Computed density and Debye temperature of crystals of space group P4/mmm

Calculated density and Debye temperature are given here for 10 crystals of space group P4/mmm. The method is SevenNet-0, and the program is SevenNet. Calculations of this kind do not show whether all of these crystals can be made. Some of them exist only on paper.

| crystal | density (g/cm³) | elastic Debye temperature (K) |
|---|---|---|
| Zr2Hf2O | 10.07 | 300 |
| NaPbO2 | 7.68 | 341 |
| HfWO4 | 10.81 | 398 |
| Al2CoRu | 7.00 | 406 |
| HfTiAsC | 8.39 | 422 |
| Sr2HfNbO6 | 6.45 | 462 |
| Ba3Zr2HfO9 | 6.67 | 492 |
| Sr2ScNbO6 | 4.93 | 547 |
| LaLuAl2O6 | 7.34 | 582 |
| Ca3MgO4 | 3.28 | 645 |

Of the crystals in the table, HfWO4 has the highest density, at 10.81 g/cm³. The lowest density belongs to Ca3MgO4, at 3.28 g/cm³. Where the Debye temperature is higher, the density is usually lower.

One exception is LaLuAl2O6. Its Debye temperature of 582 K exceeds the 462 K of Sr2HfNbO6. Its density, 7.34 g/cm³, is nevertheless higher than the 6.45 g/cm³ of Sr2HfNbO6. The 5 crystals that contain hafnium have a mean density of 8.48 g/cm³. For the others the mean is 6.05 g/cm³.